For 9 point defects in crystals that contain nitrogen, the outward shift of the neighbours, maximum shift of a host atom and defect formation energy were calculated with PBE, using Quantum ESPRESSO, and are collected in the table that follows.

```
crystal,crystal structure,defect,mean outward shift of neighbours (Å),max. shift of a host atom (Å),defect formation energy (eV)
HgSnPN,P3m1,"Sn-on-Hg antisite, cell of 36 atoms",-0.155,0.21,-1.0
TiTaCN,P4/mmm,"C-on-N antisite, cell of 32 atoms",-0.030,0.04,0.8
Si5GeN8,R-3m,"N vacancy (next to 4 Si), cell of 27 atoms",0.035,0.05,4.9
ZrHf2TiN4,Pmm2,"Hf vacancy (site 1 of 2), cell of 31 atoms",0.087,0.10,2.4
YSc4N5,Immm,"N vacancy (site 2 of 3), cell of 29 atoms",0.089,0.12,3.2
Y3Sc4InN8,Pm,"Y vacancy (site 3 of 3), cell of 31 atoms",0.117,0.15,8.6
Zr2CN,P-3m1,"Zr vacancy (next to 3 C and 3 N), cell of 35 atoms",0.142,0.17,5.9
Si3Ge3N8,R3,"Si vacancy, cell of 27 atoms",0.171,0.30,9.6
GaIn3N4,Pm,"Ga vacancy, cell of 31 atoms",0.374,0.45,6.6
```

On the whole, crystals with a larger outward shift of the neighbours also have a higher defect formation energy. One exception is the Hf vacancy in ZrHf2TiN4. Its outward shift of the neighbours of 0.087 Å exceeds the 0.035 Å of the N vacancy in Si5GeN8, while its defect formation energy, at 2.4 eV, is lower than that of the N vacancy in Si5GeN8, at 4.9 eV. The defect formation energy is highest for the Si vacancy in Si3Ge3N8, which reaches 9.6 eV, and lowest for the Sn-on-Hg antisite in HgSnPN, which has -1.0 eV.